**Computed mean nearest-neighbour distance and density for a set of crystals that contain bismuth**

For 8 crystals that contain bismuth we collect here the mean nearest-neighbour distance and density, obtained from calculations with PBEsol in VASP. The mean atomic mass is included for reference. It comes from the formula, not from the calculations.

\begin{tabular}{lrrr}
\hline
crystal & mean nearest-neighbour distance (Å) & mean atomic mass (u) & density (g/cm³) \\
\hline
K2AuBi (Cmcm) & 3.127 & 121 & 5.9 \\
BiSe (NiAs type) & 3.046 & 144 & 9.0 \\
Mg3Bi2 (C2/m) & 2.954 & 98 & 5.9 \\
LiCeBi (half-Heusler) & 2.907 & 119 & 7.8 \\
Ba6AgBiN2 (P-6m2) & 2.867 & 117 & 6.0 \\
Nb3Bi (Pm-3n) & 2.731 & 122 & 10.8 \\
Sc2AlBiO6 (P-6m2) & 2.036 & 42 & 5.5 \\
GaBiSeO6 (P312) & 1.900 & 50 & 6.9 \\
\hline
\end{tabular}

In this set, no crystal exceeds Nb3Bi in density (10.8 g/cm³), and none falls below Sc2AlBiO6 (5.5 g/cm³). There is a general tendency for the density to be higher where the mean atomic mass is higher. One exception is K2AuBi: its mean atomic mass of 121 u is higher than that of GaBiSeO6 (50 u), but its density, 5.9 g/cm³, is lower than the 6.9 g/cm³ of GaBiSeO6. Although the atoms of K2AuBi are heavier, it is the less dense of the two. The reason is that they take up more room: 34.32 Å³ per atom, against 12.07 Å³ for GaBiSeO6. Compare K2AuBi and Nb3Bi: the mean atomic mass is 121 u and 122 u, nearly identical, whereas the density is 5.9 g/cm³ and 10.8 g/cm³.